What follows are the calculated band gap, effective hole mass and effective electron mass of 12 crystals that contain gallium. The method was PBEsol, and the program was VASP.

| crystal | structure | band gap (eV) | hole mass (mₑ) | electron mass (mₑ) |
|---|---|---|---|---|
| Al3Ga3Sb5P | Cm | 0.3 | 0.112 | 0.2 |
| ScAl2GaP4 | Pm | 1.4 | 0.762 | 0.4 |
| SrLi3GaTe4 | P-43m | 0.8 | 0.841 | 0.3 |
| Sr6GaP5 | P6_3/mcm | 0.7 | 0.902 | 0.3 |
| Al5GaPN5 | Cm | 1.5 | 0.722 | 0.4 |
| YAlGa2N4 | P-42m | 1.5 | 1.211 | 0.2 |
| Cs2LiGaCl6 | R-3m | 3.1 | 1.624 | 0.8 |
| AlGa2As3 | P6_3mc | 0.7 | 0.132 | 0.1 |
| Al4GaB7N12 | P3m1 | 2.7 | 0.715 | 0.4 |
| Sc6AlGaN8 | C2 | 0.4 | 0.450 | 0.3 |
| Ga5BAs6 | Pmm2 | 0.5 | 0.095 | 0.1 |
| Ga3As2P | Pmm2 | 0.8 | 0.123 | 0.1 |

The effective hole mass spans a range from 0.095 mₑ for Ga5BAs6 to 1.624 mₑ for Cs2LiGaCl6. There is a clear tendency here. The effective hole mass is usually larger when the band gap is larger. Al4GaB7N12 and Sr6GaP5 go against this tendency. Al4GaB7N12 has the larger band gap, 2.7 eV against 0.7 eV. Yet its effective hole mass is smaller, 0.715 mₑ against 0.902 mₑ. The mean effective hole mass comes to 0.117 mₑ for the 3 crystals that contain arsenic. It comes to 0.815 mₑ for all the others.